### Point defects in crystals that contain tellurium and their calculated density of states near the Fermi level and distance to the site's neighbours

Listed below are the calculated density of states near the Fermi level and distance to the site's neighbours of 12 point defects in crystals that contain tellurium. The calculations were done with LDA in CP2K 2026.2.

```
crystal      crystal structure                                              defect  DOS within 0.4 eV of the Fermi level (states/eV per atom)  mean distance to neighbours (Å)
MoTeS                       Pm                                            12.5% Bi                                                      0.417                             2.84
TiTe2                CdI2 type  12.5% Bi, −1.6% biaxial strain in the (0001) plane                                                      0.543                             2.85
GaIn2Te3                 P-3m1                          Sn-doped, cell of 24 atoms                                                      0.433                             3.05
CuTe                         –                                      6.25% P, sheet                                                      0.336                             2.36
SbTe2                CdI2 type                          Pb-doped, cell of 27 atoms                                                      0.583                             3.11
Mo2Te3Se                    Pm                                            16.7% Bi                                                      0.425                             2.83
Ga3Te4                   Fd-3m                                            8.33% Zn                                                      0.294                             2.62
MoTe2                   P2_1/m                                            12.5% Bi                                                      0.399                             2.82
GaTe                  P6_3/mmc                          Ge-doped, cell of 32 atoms                                                      0.096                             2.66
Mo4Te3SeS4                P3m1                                              25% Cl                                                      0.304                             2.52
In4Te3                    R-3m                          Pb-doped, cell of 28 atoms                                                      0.405                             3.15
GeSb2Te2Se2               R-3m                           P-doped, cell of 28 atoms                                                      0.326                             2.82
```

At the two ends of the range in density of states near the Fermi level are Pb-doped SbTe2, with 0.583 states/eV per atom, and Ge-doped GaTe, with 0.096 states/eV per atom. In most cases, a larger distance to the site's neighbours goes together with a higher density of states near the Fermi level. A comparison of Ge-doped GaTe with CuTe with 6.25% P runs against this tendency: Ge-doped GaTe has a larger distance to the site's neighbours (2.66 Å against 2.36 Å), and yet its density of states near the Fermi level, 0.096 states/eV per atom, is lower than the 0.336 states/eV per atom of CuTe with 6.25% P.